### Films with (10-10) faces that contain carbon: calculated density of states near the Fermi level, work function, mean nearest-neighbour distance and surface energy

The table below lists the density of states near the Fermi level, work function, mean nearest-neighbour distance and surface energy of 11 films with (10-10) faces that contain carbon, all calculated with r2SCAN in the unnamed code.

```
crystal         crystal structure    film  DOS within 0.2 eV of the Fermi level (states/eV per atom)  work function (eV)  mean nearest-neighbour distance (Å)  surface energy (J/m²)
LiC6(10-10)                P6/mmm  14.9 Å                                                       0.24                 5.6                                 1.52                    4.0
ZrTa2C3(10-10)              P-3m1   8.3 Å                                                       0.28                 4.5                                 2.08                    3.7
WC(10-10)                wurtzite  10.8 Å                                                       0.31                 4.3                                 1.99                    1.8
Ta2NbC3(10-10)              P-3m1   8.2 Å                                                       0.31                 4.2                                 2.08                    3.4
NbC(10-10)              NiAs type  21.6 Å                                                       0.43                 3.5                                 2.22                    2.6
Re2C(10-10)              P6_3/mmc   7.4 Å                                                       0.54                 5.1                                 2.09                    3.8
Zr2AlC(10-10)            P6_3/mmc  11.4 Å                                                       0.57                 3.7                                 2.41                    2.3
Ti2CN(10-10)                 R-3m   5.2 Å                                                       0.57                 4.0                                 1.94                    3.8
V2AlC(10-10)             P6_3/mmc  10.0 Å                                                       0.70                 3.9                                 2.16                    3.3
Ta2C(10-10)             CdI2 type   8.0 Å                                                       0.71                 3.7                                 2.14                    3.9
Mo2C(10-10)                 P-31m   4.5 Å                                                       0.93                 4.2                                 2.06                    3.2
```

The largest work function in the table belongs to LiC6(10-10), at 5.6 eV, and the smallest to NbC(10-10), at 3.5 eV. The mean nearest-neighbour distance and the work function tend to run against each other. Where the mean nearest-neighbour distance is larger, the work function is mostly smaller. The tendency does not always hold. For Re2C(10-10) the mean nearest-neighbour distance is 2.09 Å, for Ti2CN(10-10) it is 1.94 Å. The work function of Re2C(10-10) is 5.1 eV, which is larger than the 4.0 eV of Ti2CN(10-10). Ta2NbC3(10-10) and Re2C(10-10) have nearly the same mean nearest-neighbour distance, 2.08 Å and 2.09 Å, yet their work functions differ clearly: 4.2 eV against 5.1 eV.